### Crystals that contain indium and their density of states near the Fermi level and Fermi velocity

For 11 crystals that contain indium we calculated the density of states near the Fermi level and Fermi velocity with PBEsol in VASP 6.6.1, and the table collects those values. Before these calculations, the crystal structures had already been relaxed with PBE. The mean atomic mass isn't something we calculated. It follows directly from the formula.

```
crystal   structure  DOS within 0.2 eV of the Fermi level (states/eV per atom)  mean Fermi velocity (×10⁵ m/s)  mean atomic mass (u)
In2CuSn      P4/mmm                                                       0.44                            8.06                   103
LiInCdNi      F-43m                                                       0.38                            8.65                    73
InTl           R-3m                                                       0.50                           11.39                   160
InCuO2          R3m                                                       0.40                            1.86                    53
ZrInAuPd       P4mm                                                       0.46                            5.18                   127
In2NiSn      P4/mmm                                                       0.50                            7.34                   102
TiInAs2        P3m1                                                       0.72                            1.83                    78
GaInAs2        C2/m                                                       0.61                            7.08                    84
InTe2         P-3m1                                                       0.58                            7.51                   123
InSn           Cmme                                                       0.47                           10.10                   117
InSn         P4/mmm                                                       0.50                           10.86                   117
```

For density of states near the Fermi level, the two ends are TiInAs2 at 0.72 states/eV per atom and LiInCdNi at 0.38 states/eV per atom. If you try to match mean atomic mass against density of states near the Fermi level, nothing systematic comes out here.